## Table of mean nearest-neighbour distance and density for crystals of space group P3m1

I calculated the mean nearest-neighbour distance and density of 18 crystals of space group P3m1 with rev-vdW-DF2, using Quantum ESPRESSO, and collected the results in the following table. Unlike the other columns, the mean atomic mass did not come from the calculations, since it follows from the formula alone.

```
crystal,mean atomic mass (u),mean nearest-neighbour distance (Å),density (g/cm³)
GaB5As2N4,27.5,1.7554,3.967
Ga3B3P2N4,30.0,1.8861,4.127
Si5SnPbC5,43.9,2.0075,5.321
CdGe2SnO5,50.7,2.1138,5.734
IrSO,80.1,2.1913,9.251
Mo3Ge2Sn2C3,70.7,2.2353,6.674
ZrSO,46.4,2.2766,4.487
Hf3Ge2Pb3C4,112.5,2.2967,9.293
AlSiPS,29.5,2.3069,2.297
GePb5C4,115.7,2.3563,9.025
Ga4Se3S,68.5,2.4424,4.700
TaPtTe2Se2,131.5,2.6421,8.739
Ti3MoTe4Se4,88.8,2.6475,6.111
Mo2Sn2Te5Se3,108.7,2.8042,6.890
Hf3TaTe6Se2,136.7,2.8062,8.091
CdPb2I6,143.1,3.1682,5.952
HgPb2I6,152.9,3.1862,6.262
BaIBr,114.7,3.3025,4.170
```

The density ranged from 2.297 g/cm³ for AlSiPS to 9.293 g/cm³ for Hf3Ge2Pb3C4. Crystals with a higher density tended to have a higher mean atomic mass as well. This did not hold for IrSO and CdPb2I6. The density of IrSO was higher, 9.251 g/cm³ against 5.952 g/cm³, yet its mean atomic mass was lower, 80.1 u against 143.1 u. The atoms of CdPb2I6 took up more room than those of IrSO (39.93 Å³ against 14.38 Å³ per atom), which made CdPb2I6 less dense even though its atoms were heavier.